Shown below are 7 crystals that contain aluminium with their exciton binding energy and refractive index at 589 nm with excitons. All values were calculated with HSE06+BSE using VASP. Structural relaxation was done beforehand with r2SCAN, a different method from that of the calculations themselves.

| crystal | structure | binding energy of the lowest direct exciton (eV) | refractive index at 589 nm, with excitons |
|---|---|---|---|
| NbAlO4 | P2/c | 0.709 | 2.3 |
| Ba2NbAlO6 | Fm-3m | 0.785 | 2.3 |
| Ba2TaAlO6 | Fm-3m | 0.763 | 2.2 |
| Al2O3 | C2/m | 0.546 | 1.8 |
| SrAlGaGe2O8 | P3 | 0.844 | 1.7 |
| SrAl2Ge2O8 | P-3 | 0.940 | 1.7 |
| AlPO4 | I-4 | 1.524 | 1.5 |

The exciton binding energy and the refractive index at 589 nm with excitons broadly move in opposite directions: where the exciton binding energy is larger, the refractive index at 589 nm with excitons is mostly lower. Ba2NbAlO6 and Al2O3 go against this tendency. The exciton binding energy of Ba2NbAlO6 is larger (0.785 eV against 0.546 eV), while its refractive index at 589 nm with excitons is higher: 2.3 against 1.8.